The following values of volume per atom and formation energy were obtained by calculation for 7 crystals of four elements. All calculations used PBEsol as implemented in VASP 6.6.1.

| crystal | structure | volume per atom (Å³) | formation energy (eV/atom) |
|---|---|---|---|
| Hf3TiAlSi3 | Pm | 16.7 | -0.7524 |
| ZnCdSn2Sb4 | I-4 | 32.6 | -0.0021 |
| Co2Ni2AsP3 | Pmm2 | 12.3 | -0.4804 |
| Ga2In3BN6 | Amm2 | 10.9 | 0.2870 |
| Ti2MoSnS8 | C2/m | 19.8 | -0.8938 |
| Sc6AlGaC2 | P4/mmm | 17.7 | -0.6637 |
| Cs2NaFeF6 | Fm-3m | 16.4 | -2.6211 |

Of all entries, Ga2In3BN6 has the highest formation energy (0.2870 eV/atom) and Cs2NaFeF6 the lowest (-2.6211 eV/atom). A plot of the volume per atom against the formation energy for these crystals would show no clear trend.